Results for films with (10-10) faces: density of states near the Fermi level and work function

The table below lists the density of states near the Fermi level and work function of 17 films with (10-10) faces, all calculated with PBEsol in VASP. The structures themselves come from an earlier relaxation with PBE, not from the method used for the properties.

```
crystal	crystal structure	film	DOS within 0.2 eV of the Fermi level (states/eV per atom)	work function (eV)
PtSn3Te8(10-10)	P-3m1	7.4 Å	0.383	4.85
Al5Mo(10-10)	P6_322	8.5 Å	0.529	4.16
Pd3Te4S2(10-10)	–	11 Å, S at the surface	0.417	5.29
TaW2(10-10)	P-3m1	7.9 Å	0.980	4.37
LiAg(10-10)	NiAs type	5.1 Å	0.331	3.45
Zr2WN3(10-10)	–	8 Å, W at the surface	0.631	4.15
Al6CuPt2(10-10)	P-3m1	14.3 Å	0.408	4.36
TiWN2(10-10)	P-3m1	7.4 Å	0.534	4.38
TaW2N3(10-10)	P-62c	8.7 Å	0.519	4.45
Nb2C(10-10)	CdI2 type	5.4 Å	1.032	3.43
TiAgGe(10-10)	–	12 Å, Ag at the surface	0.834	3.92
Pt3Te4S2(10-10)	–	10 Å, S at the surface	0.627	5.73
TiTaN2(10-10)	P-3m1	7.6 Å	0.547	4.14
NbN(10-10)	NiAs type	5.2 Å	0.803	3.59
CuPd3Sn4(10-10)	P-3m1	10.7 Å	0.410	4.30
FeNi(10-10)	R-3m	5.8 Å	1.184	4.65
TaMoN2(10-10)	P-3m1	7.5 Å	0.457	4.46
```

- The work function ranges from 3.43 eV for Nb2C(10-10) up to 5.73 eV for Pt3Te4S2(10-10).
- In this table the work function and the density of states near the Fermi level show no clear relation to each other.
- TaW2(10-10) and Al6CuPt2(10-10) have nearly the same work function, 4.37 eV and 4.36 eV, but clearly different values of density of states near the Fermi level: 0.980 states/eV per atom and 0.408 states/eV per atom.